For 12 crystals of space group C2/m, the densities of states near the Fermi level were calculated with r2SCAN in GPAW and are given in the table. Unlike the other columns, the mean atomic mass needs no calculation beyond the formula.

\begin{tabular}{lrr}
\hline
crystal & DOS within 0.2 eV of the Fermi level (states/eV per atom) & mean atomic mass (u) \\
\hline
RhRu & 1.11 & 102.0 \\
Ta4Ru2N3 & 0.56 & 107.6 \\
W2Mo5 & 0.53 & 121.1 \\
TiMo7 & 0.47 & 89.9 \\
GaAuTe2 & 0.47 & 130.5 \\
HfTi3N4 & 0.41 & 47.3 \\
Si7C & 0.36 & 26.1 \\
ZrHf2TiN4 & 0.36 & 69.0 \\
Al7Cu & 0.35 & 31.6 \\
Ir2B3 & 0.29 & 83.4 \\
Cu4Ag & 0.29 & 72.4 \\
Al6Cu2Rh & 0.26 & 43.5 \\
\hline
\end{tabular}

The tendency is clear but not strict: a higher density of states near the Fermi level usually means a higher mean atomic mass. Compare RhRu with GaAuTe2: density of states near the Fermi level 1.11 states/eV per atom against 0.47 states/eV per atom, mean atomic mass 102.0 u against 130.5 u. The density of states near the Fermi level of RhRu is higher, yet its mean atomic mass is lower.

Density of states near the Fermi level ranges from 0.26 states/eV per atom for Al6Cu2Rh to 1.11 states/eV per atom for RhRu. The mean density of states near the Fermi level is 0.30 states/eV per atom among the 3 crystals that contain copper and 0.51 states/eV per atom among the rest.